**Computed mean nearest-neighbour distance, elastic constant C12, shear modulus and effective hole mass of crystals of four elements**

Computed values of the mean nearest-neighbour distance, elastic constant C12, shear modulus and effective hole mass are given for 11 crystals of four elements. We used r2SCAN within VASP.

```
crystal,structure,mean nearest-neighbour distance (Å),C12 (GPa),shear modulus (GPa),hole mass (mₑ)
HfMnIrGe,F-43m,2.6654,155.04,93,0.279
GaBiSeO6,P312,1.8924,139.58,72,0.574
KMgBiH6,P3m1,1.9139,5.19,7,1.107
BaTaNO2,P4/mmm,2.2225,110.29,137,0.313
Mg2InAgSe4,I-42m,2.5877,45.29,16,0.443
LaAlPbO4,I4mm,2.1006,107.66,56,0.644
AlCdSbSe,R3m,2.5549,35.26,24,0.209
CuAgBi2O4,P-6m2,2.0486,67.93,19,1.596
KPb2PCl2,P-6m2,3.0195,27.17,16,0.617
GaAgHg2S4,I-42m,2.3935,56.82,17,0.282
Al4SbAsP2,P-42m,2.4405,56.05,44,0.282
```

In most cases, the crystals with a higher elastic constant C12 also have a higher shear modulus. The trend does not hold for CuAgBi2O4 and Al4SbAsP2. CuAgBi2O4 has an elastic constant C12 of 67.93 GPa, which is higher than the 56.05 GPa of Al4SbAsP2. Its shear modulus of 19 GPa is still lower than the 44 GPa of Al4SbAsP2. GaAgHg2S4 and AlCdSbSe form one more exception. The higher elastic constant C12 belongs to GaAgHg2S4 (56.82 GPa, compared with 35.26 GPa for AlCdSbSe). The shear modulus of GaAgHg2S4, at 17 GPa, is lower than the 24 GPa found for AlCdSbSe. The 4 crystals that contain oxygen have a mean elastic constant C12 of 106.37 GPa. The remaining crystals average 54.40 GPa. The elastic constant C12 reaches its maximum of 155.04 GPa for HfMnIrGe. Its minimum, 5.19 GPa, belongs to KMgBiH6.